## Films with (10-10) faces: electron affinity, ionisation energy and band gap

Table 1 lists the electron affinity, ionisation energy and band gap of 6 films with (10-10) faces, calculated at the HSE06 level with VASP. For the geometries, we relied on an earlier relaxation with LDA.

```
crystal	crystal structure	film	electron affinity (eV)	ionisation energy (eV)	band gap (eV)
InSb(10-10)	wurtzite	15.7 Å	3.709	4.835	1.1
InN(10-10)	wurtzite	6.1 Å	4.248	5.607	1.4
Al5InSb6(10-10)	P31m	19.6 Å	3.715	5.157	1.4
AlAs(10-10)	wurtzite	6.9 Å	3.583	5.833	2.3
GeS2(10-10)	P3_221	11.5 Å	3.830	6.855	3.0
ZnS(10-10)	wurtzite	13.0 Å	2.918	6.561	3.6
```

At 3.6 eV, the band gap of ZnS(10-10) is the largest in the table. That of InSb(10-10), 1.1 eV, is the smallest. With few exceptions, the ionisation energy is higher where the band gap is larger. Exceptions do occur. ZnS(10-10) has a larger band gap than GeS2(10-10) (3.6 eV against 3.0 eV), yet its ionisation energy is lower (6.561 eV against 6.855 eV). Averaged over the 3 crystals that contain indium, the band gap is 1.3 eV. The remaining ones average 3.0 eV.